Comparison of crystals of space group Pmmn that contain carbon by lattice parameter c, lattice parameter b and density

All values below come from PBE calculations in GPAW and give the lattice parameter c, lattice parameter b and density of 7 crystals of space group Pmmn that contain carbon.

| crystal | c (Å) | b (Å) | density (g/cm³) |
|---|---|---|---|
| Nb2SiC | 7.65 | 4.773 | 6.58 |
| Zr2SiC | 7.61 | 5.155 | 5.70 |
| Hf2SiC | 7.60 | 5.125 | 10.38 |
| Ti2SiC | 7.37 | 4.825 | 4.23 |
| Hf2CN | 6.53 | 4.594 | 13.01 |
| HfTiC2 | 6.36 | 4.527 | 9.06 |
| RuC2 | 5.42 | 4.271 | 7.07 |

The lattice parameter c ranges from 5.42 Å for RuC2 to 7.65 Å for Nb2SiC. A larger lattice parameter b mostly goes with a larger lattice parameter c. Exceptions exist, among them Hf2SiC and Nb2SiC. The lattice parameter b of Hf2SiC is larger (5.125 Å versus 4.773 Å), while its lattice parameter c is smaller (7.60 Å versus 7.65 Å). Averaged over the 4 crystals that contain silicon, the lattice parameter c is 7.56 Å. The others average 6.10 Å.